Here we turn to 11 crystals of space group R-3m, whose band gap, volume per atom and density were calculated with r2SCAN+D3(BJ). All calculations were made in the unnamed plane-wave code, and the table below sets out the results.

\begin{tabular}{lrrr}
\hline
crystal & band gap (eV) & volume per atom (Å³) & density (g/cm³) \\
\hline
Mg3Zn2O5 & 3.751 & 9.339 & 5.0 \\
Sc3Zn2GaO8 & 3.669 & 11.376 & 4.8 \\
CdCN2 & 2.827 & 13.058 & 4.8 \\
Li5NCl2 & 2.520 & 13.085 & 1.9 \\
ScAlN2 & 1.155 & 9.701 & 4.3 \\
HfSe2 & 0.706 & 25.839 & 7.2 \\
Bi2Se3 & 0.644 & 29.016 & 7.5 \\
Bi4Te3Se3 & 0.604 & 31.924 & 7.6 \\
Bi8Se9 & 0.000 & 29.767 & 7.8 \\
Sn6As3P & 0.000 & 29.564 & 5.4 \\
TaNbC2 & 0.000 & 11.073 & 11.2 \\
\hline
\end{tabular}

The density tends to run against the band gap. Crystals whose band gap is larger mostly show a lower density, though not in every case. Compare Mg3Zn2O5 with Li5NCl2. The band gap is 3.751 eV for Mg3Zn2O5 and 2.520 eV for Li5NCl2, so that of Mg3Zn2O5 is larger. Even so, the density of Mg3Zn2O5, 5.0 g/cm³, is higher than that of Li5NCl2, 1.9 g/cm³. Among the 3 crystals that contain nitrogen, the mean density is 3.7 g/cm³. The remaining crystals have a mean of 7.1 g/cm³. The density spans a range from 1.9 g/cm³ for Li5NCl2 up to 11.2 g/cm³ for TaNbC2.